This entry lists 11 crystals that contain hydrogen together with their band gaps, which I obtained from HSE06@PBE calculations in GPAW 26.7.0. Before these calculations I relaxed the structures with PBE. The column with mean atomic mass is taken from the formula, not from any calculation.

```
crystal             mean atomic mass (u)  band gap (eV)
NaZnP2HO7 (P-1)                       22            6.5
Li4H3BrO3 (P2_1/m)                    14            6.1
KAlH4 (I-4m2)                         12            4.7
AlH3 (Fd-3m)                           8            4.2
SrMgH4 (Cmc2_1)                       19            3.8
Na2PtH4 (I4/mmm)                      35            3.2
Li4HN (I4_1/a)                         7            3.1
MoPbH2O6 (R-3)                        40            2.0
IrH3 (R-3c)                           49            1.7
BaAlSiH (P3m1)                        48            1.1
Na2BiH2I (Pm)                         64            1.0
```

- The band gap ranges from 1.0 eV for Na2BiH2I to 6.5 eV for NaZnP2HO7.
- On the whole, the band gap is smaller where the mean atomic mass is higher.
- An exception I find is NaZnP2HO7, whose mean atomic mass (22 u) is higher than that of Li4HN (7 u) while its band gap (6.5 eV) is larger than that of Li4HN (3.1 eV).
- I get a mean band gap of 4.9 eV for the 3 crystals that contain oxygen and 2.9 eV for the remaining ones.